### Table of minimum direct gap, transverse speed of sound and longitudinal speed of sound for crystals that contain nickel

Each row is one of 7 crystals that contain nickel. The columns give the minimum direct gap, transverse speed of sound and longitudinal speed of sound. These are calculated values (r2SCAN, GPAW 26.7.0).

| crystal | structure | minimum direct gap (eV) | transverse speed of sound (km/s) | longitudinal speed of sound (km/s) |
|---|---|---|---|---|
| LuNiSb | half-Heusler | 1.317 | 2.6 | 4.50 |
| ScNiBi | half-Heusler | 1.173 | 2.7 | 4.58 |
| YNiSb | half-Heusler | 1.324 | 2.9 | 5.05 |
| Li2NiH4 | I4/mmm | 1.150 | 2.7 | 5.06 |
| HfNiGe | half-Heusler | 1.551 | 3.0 | 5.21 |
| HfNiSi | half-Heusler | 1.449 | 3.3 | 5.68 |
| ScNiP | half-Heusler | 1.418 | 4.0 | 7.02 |

As a rule, a higher transverse speed of sound comes with a larger minimum direct gap. There may be exceptions. Take ScNiP and HfNiGe. The transverse speed of sound of ScNiP is higher (4.0 km/s vs. 3.0 km/s), but its minimum direct gap is smaller (1.418 eV vs. 1.551 eV). This goes against the trend.